For 7 crystals that contain zinc we calculated the minimum direct gaps with AM05 in SIESTA, and the results are in the table below. Before these calculations, all structures were relaxed with PBEsol. Keep in mind that the mean atomic mass is worked out from the formula alone.

| crystal | mean atomic mass (u) | minimum direct gap (eV) |
|---|---|---|
| Li2TiZnH8 (P-1) | 11.27 | 1.183 |
| ZnS (P6_3mc) | 48.72 | 2.488 |
| La2ZnO4 (I4/mmm) | 58.17 | 2.706 |
| Zn2CdSeS2 (Imm2) | 64.38 | 1.463 |
| ZnCdSe2 (R3m) | 83.93 | 0.894 |
| Zn2TeSe (R3m) | 84.33 | 0.680 |
| ZnCdHgSe3 (Imm2) | 102.55 | 0.298 |

On the whole, the minimum direct gap and the mean atomic mass move in opposite directions: a larger minimum direct gap tends to come with a lower mean atomic mass. La2ZnO4 and Li2TiZnH8 go the other way. Although the minimum direct gap of La2ZnO4 (2.706 eV) is larger than that of Li2TiZnH8 (1.183 eV), the mean atomic mass of La2ZnO4 (58.17 u) is higher than that of Li2TiZnH8 (11.27 u).

The mean minimum direct gap is 0.834 eV for the 4 crystals that contain selenium and 2.126 eV for all other crystals in the table. La2ZnO4 comes out with the largest minimum direct gap, at 2.706 eV, while ZnCdHgSe3 has the smallest minimum direct gap, at 0.298 eV.